Elastic constant C12, elastic constant C11, maximum zone-centre phonon frequency without LO shift and longitudinal speed of sound of crystals that contain cobalt

Calculations with SevenNet-0, performed in SevenNet, provide the elastic constant C12, elastic constant C11, maximum zone-centre phonon frequency without LO shift and longitudinal speed of sound of the 7 crystals that contain cobalt tabulated below.

```
crystal	structure	C12 (GPa)	C11 (GPa)	max. phonon at Γ, no LO shift (cm⁻¹)	longitudinal speed of sound (km/s)
CoCuMo2	P4/mmm	276.52	311.86	214.52	6.006
Al3CoNiRu	P4mm	180.31	251.54	355.51	6.483
Co3Ag5Ru2	P-6m2	156.16	244.45	309.21	4.266
Co5Cu3	R-3m	122.30	236.15	264.27	5.044
Fe3Co2Pt	P4/mmm	93.71	183.77	270.27	4.420
Co2NiRuSi8	R3m	141.29	171.18	367.53	5.796
CoSi2	fluorite	148.22	160.44	318.74	5.841
```

The data suggest that elastic constant C11 and elastic constant C12 are linked, in the sense that a higher elastic constant C12 is mostly found together with a higher elastic constant C11. The trend does not hold for all pairs. The elastic constant C11 of Co5Cu3 is higher than that of CoSi2 (236.15 GPa against 160.44 GPa), but its elastic constant C12 is lower (122.30 GPa against 148.22 GPa). The highest elastic constant C11 in the table belongs to CoCuMo2 (311.86 GPa), whereas the lowest elastic constant C11 is found for CoSi2 (160.44 GPa).